Computed defect formation energy and gap between filled and empty levels of selected point defects in crystals that contain oxygen

Calculations with PBEsol in Quantum ESPRESSO 7.5 supplied the defect formation energy and gap between filled and empty levels shown below for 14 point defects in crystals that contain oxygen.

<table>
<tr><th>crystal</th><th>crystal structure</th><th>defect</th><th>defect formation energy (eV)</th><th>gap between filled and empty levels (eV)</th></tr>
<tr><td>SrAl4O7</td><td>C2/c</td><td>Al vacancy (site 2 of 2), cell of 23 atoms</td><td>13.0</td><td>0.11</td></tr>
<tr><td>HfGeO4</td><td>Cmmm</td><td>O vacancy (next to 1 Ge and 2 Hf), −0.8% biaxial strain in the (010) plane, cell of 23 atoms</td><td>5.3</td><td>1.75</td></tr>
<tr><td>In2CdO4</td><td>Imma</td><td>Cd vacancy, cell of 27 atoms</td><td>5.0</td><td>0.00</td></tr>
<tr><td>MgZn2O3</td><td>R3</td><td>O vacancy (site 1 of 4), cell of 23 atoms</td><td>3.9</td><td>1.61</td></tr>
<tr><td>AlInCu2O4</td><td>R-3m</td><td>O vacancy (next to 1 Cu), cell of 31 atoms</td><td>3.8</td><td>1.39</td></tr>
<tr><td>SiGeSn2O8</td><td>Cmmm</td><td>O vacancy (next to 1 Ge, 1 Si and 1 Sn), cell of 23 atoms</td><td>3.7</td><td>1.87</td></tr>
<tr><td>Sr2LaRuO6</td><td>R-3</td><td>O vacancy, cell of 29 atoms</td><td>3.4</td><td>0.00</td></tr>
<tr><td>Al2GaInO6</td><td>R3</td><td>Ga-on-Al antisite (site 2 of 2), cell of 40 atoms</td><td>2.9</td><td>3.03</td></tr>
<tr><td>AlHO2</td><td>Pmn2_1</td><td>H vacancy, cell of 31 atoms</td><td>2.9</td><td>0.43</td></tr>
<tr><td>Zn2Al3GaO8</td><td>R-3m</td><td>Ga-on-Zn antisite, cell of 28 atoms</td><td>1.5</td><td>0.00</td></tr>
<tr><td>BaTi2PbO6</td><td>Pmm2</td><td>O interstitial, cell of 31 atoms</td><td>1.5</td><td>1.58</td></tr>
<tr><td>ZrTi3O8</td><td>Cmmm</td><td>Zr-on-Ti antisite (site 2 of 2), cell of 24 atoms</td><td>−0.8</td><td>2.17</td></tr>
<tr><td>ZnCdO2</td><td>P3m1</td><td>Zn-on-Cd antisite, cell of 36 atoms</td><td>−1.1</td><td>0.00</td></tr>
<tr><td>Zn3CdO4</td><td>P3m1</td><td>Li interstitial, cell of 33 atoms</td><td>−1.3</td><td>0.00</td></tr>
</table>

No consistent connection between the gap between filled and empty levels and the defect formation energy can be seen among these crystals.

Defect energies are given for neutral defects, with atoms exchanged with the pure elements.